**Table of formation energy and volume per atom, crystals of four elements**

We calculated formation energy and volume per atom for 13 crystals of four elements. The runs used PBE in VASP 6.6.1. Results are in the table. Unlike the other columns, mean atomic mass is not a calculated value. It is set by the formula.

| crystal | structure | formation energy (eV/atom) | mean atomic mass (u) | volume per atom (Å³) |
|---|---|---|---|---|
| In4SbAs2P | Cm | -0.18 | 95.23 | 30.43 |
| Mg2Zn3Te4S | Cm | -0.69 | 78.72 | 29.11 |
| CuAuSn4Pb4 | C2 | 0.00 | 156.42 | 27.42 |
| AlGaBiP | P1 | -0.12 | 84.16 | 26.55 |
| Cs2CdHgH6 | Fm-3m | 0.09 | 58.49 | 16.29 |
| NbWSi2Ge2 | Cmmm | -0.23 | 79.70 | 15.06 |
| NdNi8SiP4 | Pmmn | -0.67 | 54.70 | 12.70 |
| Sc2Ni3Ru3C2 | P-4m2 | -0.30 | 59.32 | 12.62 |
| Sm2Lu3Fe19B6 | P6/mmm | -0.27 | 65.05 | 12.54 |
| HfTaVC3 | P3m1 | -0.69 | 74.40 | 10.91 |
| Al2InBN4 | Cm | -0.64 | 29.45 | 10.58 |
| YFeNi4C8 | F-43m | 0.82 | 33.97 | 10.46 |
| MgZrB2O6 | R-3 | -2.82 | 23.31 | 10.16 |

In4SbAs2P has the largest volume per atom in the table, at 30.43 Å³. MgZrB2O6 has the smallest, at 10.16 Å³. The trend is positive. Crystals whose volume per atom is larger usually show a higher mean atomic mass. The trend fails for Cs2CdHgH6 and HfTaVC3. Of the two, Cs2CdHgH6 has the larger volume per atom, at 16.29 Å³ against 10.91 Å³. Yet its mean atomic mass of 58.49 u is lower than the 74.40 u of HfTaVC3. Mean volume per atom: 11.09 Å³ for the 3 crystals that contain boron, 19.16 Å³ for the rest.